# Bulk modulus and elastic constant C11 across crystals of three elements

For each of 9 crystals of three elements, the table shows the bulk modulus and elastic constant C11. These are calculated values (PET-OMat-S+D3(BJ), UPET).

| crystal | bulk modulus (GPa) | C11 (GPa) |
|---|---|---|
| WMo3S8 (P-6m2) | 58.7 | 218 |
| MgSiP2 (I-42d) | 76.5 | 128 |
| ZnHg2S3 (I-4m2) | 61.3 | 93 |
| CaTiO3 (cubic perovskite) | 182.3 | 349 |
| LiZnP (half-Heusler) | 73.7 | 147 |
| Zn2TeSe (R3m) | 53.4 | 90 |
| MoSeS (P-3m1) | 55.5 | 189 |
| Mg2PBr (R3m) | 32.3 | 68 |
| Be2AsI (P3m1) | 37.2 | 120 |

There is a clear tendency here. Where the bulk modulus is higher, the elastic constant C11 is usually higher too. MgSiP2 and WMo3S8 are an exception. MgSiP2 has a higher bulk modulus than WMo3S8 (76.5 GPa and 58.7 GPa), but a lower elastic constant C11 (128 GPa and 218 GPa). Here is a further case. MoSeS has a bulk modulus of 55.5 GPa and an elastic constant C11 of 189 GPa. ZnHg2S3 has a higher bulk modulus of 61.3 GPa, yet its elastic constant C11 is lower, at 93 GPa. By bulk modulus, CaTiO3 comes out on top with 182.3 GPa and Mg2PBr at the bottom with 32.3 GPa.